The values in this table were calculated, not taken from elsewhere: mean nearest-neighbour distance and formation energy for 19 crystals that contain indium, from PET-OMat-S runs in UPET 0.3.1. The mean atomic mass was derived from the formula rather than from the runs.

```
crystal     structure  mean nearest-neighbour distance (Å)  formation energy (eV/atom)  mean atomic mass (u)
LaInPb         I4_1md                               3.0860                      -0.368                 153.6
In4Se3S         Pm-3m                               2.9363                      -0.423                  91.0
InPdSn           Amm2                               2.8807                      -0.328                 113.3
InAu4Sn2Sb     I4/mmm                               2.8725                      -0.125                 157.7
GaInTeSe         Ima2                               2.8495                      -0.296                  97.8
InCu2Au2         P3m1                               2.7166                       0.088                 127.2
In2Cu3Ag         P3m1                               2.6520                       0.188                  88.0
AlInCu2Au2      P-6m2                               2.6253                      -0.082                 110.5
InNi4Sn2Sb     I4/mmm                               2.6147                       0.092                  88.6
CrInCoCu         P4mm                               2.5679                       0.318                  72.3
GaIn3As2P2         Pm                               2.5404                      -0.231                  78.2
GaInBiP           R3m                               2.5342                      -0.092                 106.1
InAsTeS2         Imm2                               2.4835                      -0.117                  76.3
InNi3Cu3Sn       Pmm2                               2.4539                       0.259                  75.0
Ga5InP6          P3m1                               2.3935                      -0.371                  54.1
In3As2N          Imm2                               2.3626                      -0.045                  84.7
Sc2Al2InN5        R3m                               2.1641                      -1.132                  32.9
InB4P5             Cm                               2.0299                      -0.170                  31.3
Sc4InBN6         P3m1                               1.9856                      -1.053                  32.5
```

In terms of mean nearest-neighbour distance, LaInPb was at the top with 3.0860 Å and Sc4InBN6 at the bottom with 1.9856 Å. Crystals with a higher mean atomic mass mostly had a larger mean nearest-neighbour distance as well. InCu2Au2 and In4Se3S did not fit this. The mean atomic mass of InCu2Au2 was higher (127.2 u against 91.0 u), but its mean nearest-neighbour distance was smaller, 2.7166 Å against 2.9363 Å.

These results said nothing about whether each crystal can actually be made. Some of them exist only on paper.